Bulk modulus and lattice parameter a in crystals with the cubic perovskite structure, calculated values

Listed below are 18 crystals with the cubic perovskite structure with their bulk modulus and lattice parameter a, all calculated in UPET 0.3.1 with PET-MAD-S 1.6.

```
crystal,bulk modulus (GPa),a (Å)
BaNbO3,169.6,4.102
CsPbBr3,19.9,5.937
CsHgF3,57.7,4.586
LiPbBr3,20.1,5.894
CsPbF3,43.2,4.830
SrNbO3,179.8,4.039
NaMoC3,141.2,4.066
MgSnO3,177.6,3.980
LiCdF3,67.3,4.337
CaMoO3,189.9,3.927
MgAuF3,100.6,3.938
BaSnO3,153.4,4.131
PbTiO3,176.0,3.934
SrHfO3,167.0,4.116
KBaF3,47.9,4.657
BaLiH3,35.3,3.988
NaMoS3,93.0,4.742
HfPbO3,177.4,4.129
```

Where the lattice parameter a is larger, the bulk modulus is usually lower. BaSnO3 has a larger lattice parameter a than BaLiH3 (4.131 Å against 3.988 Å). Its bulk modulus, at 153.4 GPa, is nevertheless higher than the 35.3 GPa of BaLiH3. The tendency also fails for HfPbO3 compared with MgAuF3. Although HfPbO3 has a larger lattice parameter a, 4.129 Å against 3.938 Å, its bulk modulus is higher: 177.4 GPa against 100.6 GPa. A mean lattice parameter a of 5.118 Å holds for the 3 crystals that contain caesium, and one of 4.265 Å for the others.